Calculations with PBEsol in VASP give the substitution energy, density of states near the Fermi level and distance to the site's neighbours of 6 cadmium-doped crystals that contain nitrogen. The table collects the results.

<table>
<tr><th>crystal</th><th>crystal structure</th><th>defect</th><th>substitution energy (eV)</th><th>DOS within 0.4 eV of the Fermi level (states/eV per atom)</th><th>mean distance to neighbours (Å)</th></tr>
<tr><td>GaInAsN</td><td>P3m1</td><td>Cd-doped, cell of 36 atoms</td><td>0.5</td><td>0.1</td><td>2.3320</td></tr>
<tr><td>AlGa2AsN2</td><td>P3m1</td><td>Cd-doped, cell of 24 atoms</td><td>1.8</td><td>0.1</td><td>2.2477</td></tr>
<tr><td>AlGa3PN3</td><td>P3m1</td><td>Cd-doped, cell of 32 atoms</td><td>1.1</td><td>0.1</td><td>2.1941</td></tr>
<tr><td>ScZr2InN4</td><td>R3m</td><td>Cd-doped, cell of 32 atoms</td><td>0.1</td><td>0.2</td><td>2.3938</td></tr>
<tr><td>Ga4PN3</td><td>P3m1</td><td>Cd-doped, cell of 32 atoms</td><td>1.0</td><td>0.1</td><td>2.1957</td></tr>
<tr><td>TaBiSN2</td><td>P-6m2</td><td>Cd-doped, cell of 30 atoms</td><td>-0.1</td><td>0.2</td><td>2.3225</td></tr>
</table>

On the whole, the substitution energy is lower where the distance to the site's neighbours is larger. This is a tendency, not a law. Not every pair follows this. Cd-doped GaInAsN has a distance to the site's neighbours of 2.3320 Å, and Cd-doped TaBiSN2 one of 2.3225 Å. The substitution energy of Cd-doped GaInAsN is higher, however, at 0.5 eV compared with -0.1 eV. Among these crystals, the distance to the site's neighbours of Cd-doped ScZr2InN4 is largest, namely 2.3938 Å. That of Cd-doped AlGa3PN3 is smallest, namely 2.1941 Å.

We treat neutral defects only. The energies assume that atoms are exchanged with the pure elements.